The table lists the electron affinity, band gap and ionisation energy of 8 films that contain oxygen, which we calculate with LDA in CP2K. We take the crystal structures as relaxed with HSE06 and do not relax them again.

```
crystal         crystal structure    film  electron affinity (eV)  band gap (eV)  ionisation energy (eV)
Zn2GaNO2(100)              Cmc2_1  14.4 Å                     4.6            1.3                   5.955
LaBiO4(001)                  C2/c  10.3 Å                     5.2            0.7                   5.950
Bi2SO2(100)                  Pnnm   5.7 Å                     4.3            1.2                   5.459
MgVO3(010)                   Cmcm  15.2 Å                     4.0            0.5                   4.511
SnPb3O6(11-20)                R-3  11.9 Å                     4.6            0.9                   5.450
Pb3O4(100)                   Pbam  13.6 Å                     5.2            1.3                   6.554
ScVO4(001)                 I4_1/a  10.6 Å                     5.6            2.5                   8.117
ZnAlNO(100)                Pca2_1  11.0 Å                     4.1            1.7                   5.787
```

ScVO4(001) has the largest electron affinity in the table (5.6 eV), and MgVO3(010) has the smallest electron affinity (4.0 eV). In most cases a higher ionisation energy comes with a larger electron affinity. ZnAlNO(100) departs from this tendency. Its ionisation energy is higher than that of SnPb3O6(11-20) (5.787 eV against 5.450 eV), but its electron affinity is smaller (4.1 eV against 4.6 eV).